### Computed formation energy and longitudinal speed of sound of crystals that contain palladium

The values in this table are formation energy and longitudinal speed of sound for 6 crystals that contain palladium, calculated in SIESTA at the vdW-DF-cx level.

```
crystal,formation energy (eV/atom),longitudinal speed of sound (km/s)
ScPdP (half-Heusler),-1.069,5.680
LiZrAlPd (F-43m),-0.614,5.982
LiHfAlPd (F-43m),-0.570,5.095
ScPdAs (half-Heusler),-1.047,4.948
LiTiAlPd (F-43m),-0.555,6.385
AgAuPd2 (C2/m),-0.053,4.138
```

Comparing the longitudinal speed of sound with the formation energy across the table, no obvious trend shows up. LiTiAlPd has the highest longitudinal speed of sound, at 6.385 km/s, while AgAuPd2 has the lowest, at 4.138 km/s.